A table of films with (11-20) faces that contain nitrogen with their ionisation energy, electron affinity and minimum direct gap

We consider 18 films with (11-20) faces that contain nitrogen. Their ionisation energy, electron affinity and minimum direct gap, given in the table, are results of PBE calculations carried out in GPAW. Before these calculations, the structures were relaxed with a different method, PBEsol.

| crystal | crystal structure | film | ionisation energy (eV) | electron affinity (eV) | minimum direct gap (eV) |
|---|---|---|---|---|---|
| Al3Ga2B5N10(11-20) | – | 7 Å, Ga at the surface | 5.1 | 3.1 | 2.1 |
| InN(11-20) | wurtzite | 7.1 Å | 5.3 | 4.7 | 0.7 |
| Y2ScAlN4(11-20) | – | 8 Å, Al at the surface | 3.4 | 2.0 | 1.5 |
| Cd3Ge5Pb2N10(11-20) | – | 8 Å, Pb at the surface | 4.5 | 4.1 | 0.5 |
| Sc2Al3B5N10(11-20) | – | 7 Å, Sc at the surface | 3.3 | 1.4 | 1.9 |
| GaInAsN(11-20) | P3m1 | 7.5 Å | 5.1 | 4.4 | 0.6 |
| Al3In2B5N10(11-20) | – | 7 Å, In at the surface | 4.1 | 3.4 | 0.9 |
| GaAlN2(11-20) | P3m1 | 6.3 Å | 5.9 | 3.5 | 2.3 |
| Ga2PN(11-20) | P3m1 | 7.0 Å | 5.3 | 4.2 | 1.2 |
| GaInSbN(11-20) | P3m1 | 7.7 Å | 4.4 | 4.2 | 0.4 |
| AlBN2(11-20) | R3m | 8.5 Å | 5.0 | 2.6 | 2.6 |
| ScInPN(11-20) | R3m | 7.5 Å | 4.9 | 3.6 | 1.3 |
| Al3InN4(11-20) | P3m1 | 8.0 Å | 5.3 | 3.9 | 1.4 |
| HgSnN2(11-20) | R3m | 3.6 Å | 5.3 | 4.4 | 1.3 |
| Al2GaN3(11-20) | P3m1 | 9.4 Å | 5.7 | 3.4 | 2.3 |
| Ga2In2AsP2N(11-20) | – | 8 Å, N at the surface | 5.2 | 4.2 | 1.0 |
| ScInN2(11-20) | P3m1 | 7.1 Å | 4.6 | 3.2 | 1.5 |
| AlN(11-20) | wurtzite | 9.3 Å | 5.8 | 2.8 | 3.0 |

- In most cases, the crystals whose electron affinity is larger are those whose minimum direct gap is smaller.
- The tendency does not hold in every case. Compare HgSnN2(11-20) and Cd3Ge5Pb2N10(11-20): the former has the larger electron affinity (4.4 eV against 4.1 eV), but its minimum direct gap is larger (1.3 eV against 0.5 eV).
- The largest minimum direct gap in the table belongs to AlN(11-20) (3.0 eV), the smallest to GaInSbN(11-20) (0.4 eV).